### Crystals that contain copper: Fermi velocity, volume per atom, c-axis Drude plasma energy and product of resistivity and mean free path

The table below lists the calculated Fermi velocity, volume per atom, c-axis Drude plasma energy and product of resistivity and mean free path of 10 crystals that contain copper. All values were obtained with r2SCAN in the unnamed code.

\begin{tabular}{lrrrr}
\hline
crystal & mean Fermi velocity (×10⁵ m/s) & volume per atom (Å³) & c-axis Drude plasma energy (eV) & resistivity × mean free path (×10⁻¹⁶ Ω m²) \\
\hline
CuAgSb2 (P-3m1) & 7.44 & 21.63 & 6.0 & 10.966 \\
In2Cu (P4/mmm) & 11.97 & 21.10 & 9.1 & 9.459 \\
Cu2AgAu (I4/mmm) & 11.69 & 14.45 & 8.6 & 8.288 \\
CuAgIrRu (P3m1) & 4.92 & 14.23 & 5.1 & 7.303 \\
NbCuRhRu (P4mm) & 4.43 & 14.22 & 3.5 & 14.792 \\
GaCu (P3m1) & 9.25 & 13.98 & 8.1 & 7.787 \\
CuPt (WC type) & 7.89 & 13.66 & 5.2 & 8.155 \\
AlCuIr (P3m1) & 5.99 & 13.51 & 5.1 & 10.722 \\
AlCu2Pt (I-4m2) & 8.32 & 12.99 & 8.5 & 9.134 \\
TaCo2Cu (P4/mmm) & 4.35 & 12.04 & 2.7 & 33.467 \\
\hline
\end{tabular}

There is a general tendency for the c-axis Drude plasma energy to be higher in crystals whose Fermi velocity is higher. An exception is found in GaCu and AlCu2Pt. The Fermi velocity is 9.25 ×10⁵ m/s for GaCu and 8.32 ×10⁵ m/s for AlCu2Pt, so GaCu has the higher Fermi velocity, while its c-axis Drude plasma energy, 8.1 eV, is lower than that of AlCu2Pt, 8.5 eV. Among these crystals, In2Cu has the highest Fermi velocity (11.97 ×10⁵ m/s), while TaCo2Cu has the lowest (4.35 ×10⁵ m/s).